**Table of crystals of space group Cmcm with volume per atom, product of resistivity and mean free path and Drude plasma energy**

This table covers 13 crystals of space group Cmcm. For each crystal it gives the volume per atom, product of resistivity and mean free path and Drude plasma energy. The values come from calculations with r2SCAN in the unnamed code.

```
crystal,volume per atom (Å³),resistivity × mean free path (×10⁻¹⁶ Ω m²),Drude plasma energy (eV)
In,26.579,7.4,10.3
CaGa,25.975,17.4,4.1
CaGe,24.631,31.5,2.9
LaNi,22.720,11.7,4.6
AuSn,22.143,8.2,8.9
ZrAl,19.619,13.5,4.4
Ag2Au,17.401,9.8,8.0
ZrSi2,16.751,23.8,3.8
TaGe,16.721,13.1,4.2
AlAg2,16.441,10.3,7.5
Ir2W,14.633,12.4,4.4
TiSi2,14.161,22.0,3.3
TiNi,13.518,21.2,3.0
```

The Drude plasma energy and the product of resistivity and mean free path tend to move in opposite directions. There may be exceptions. An exception is ZrSi2. Its Drude plasma energy of 3.8 eV is higher than the 3.0 eV of TiNi. Its product of resistivity and mean free path of 23.8 ×10⁻¹⁶ Ω m² is larger than the 21.2 ×10⁻¹⁶ Ω m² of TiNi.